### Outward shift of the neighbours and maximum gap near the Fermi level for a set of point defects in crystals that contain sulfur

Listed below are 16 point defects in crystals that contain sulfur. For each, the outward shift of the neighbours and maximum gap near the Fermi level were obtained by calculation with PBE+D3(BJ) in VASP.

| crystal | crystal structure | defect | mean outward shift of neighbours (Å) | max. gap near the Fermi level (eV) |
|---|---|---|---|---|
| SnS2 | P6_3mc | S vacancy (site 1 of 2), cell of 23 atoms | 0.012 | 0.458 |
| W3MoSe6S2 | P3m1 | Mo-on-W antisite (site 3 of 3), cell of 36 atoms | -0.002 | 0.606 |
| Bi2Sb2Te3S3 | R3m | S vacancy (site 3 of 3), cell of 29 atoms | -0.146 | 0.285 |
| W2Mo2SeS7 | Pm | Se-on-S antisite (site 6 of 7), cell of 24 atoms | 0.028 | 0.795 |
| ZrSnSe2S2 | P3m1 | Se-on-S antisite (next to 3 Zr), cell of 24 atoms | 0.029 | 0.324 |
| Al4TeSe2S | P3m1 | Se-on-S antisite, cell of 32 atoms | 0.065 | 0.586 |
| Al2SeS | R3m | Al vacancy (next to 1 Al and 3 Se), cell of 27 atoms | -0.694 | 1.647 |
| W4SeS7 | Cm | S vacancy (site 5 of 7), cell of 23 atoms | -0.045 | 0.559 |
| GaIn3Se2S2 | P3m1 | S vacancy (next to 3 In), cell of 31 atoms | -0.239 | 0.530 |
| Hf2Pt2SeS7 | Cm | S vacancy (site 3 of 7), cell of 23 atoms | 0.239 | 0.373 |
| In4Se3S | P3m1 | In vacancy (site 1 of 4), cell of 31 atoms | -0.763 | 0.222 |
| Sb6Te8S | C2/m | Sb vacancy (next to 2 S and 4 Te), cell of 29 atoms | 0.015 | 0.264 |
| W2Mo2Se7S | P3m1 | S-on-Se antisite (site 2 of 7), cell of 36 atoms | -0.036 | 0.555 |
| Ga2SeS | P6_3mc | Se vacancy, −1.5% biaxial strain in the (0001) plane, cell of 31 atoms | -0.232 | 0.513 |
| PtSnSe2S2 | Pm | Se vacancy (site 2 of 4), cell of 23 atoms | -0.034 | 0.226 |
| Ga2In2Se3S | R3m | Ga-on-In antisite (site 1 of 2), cell of 32 atoms | -0.141 | 0.449 |

No systematic dependence of the maximum gap near the Fermi level on the outward shift of the neighbours can be discerned among the crystals listed.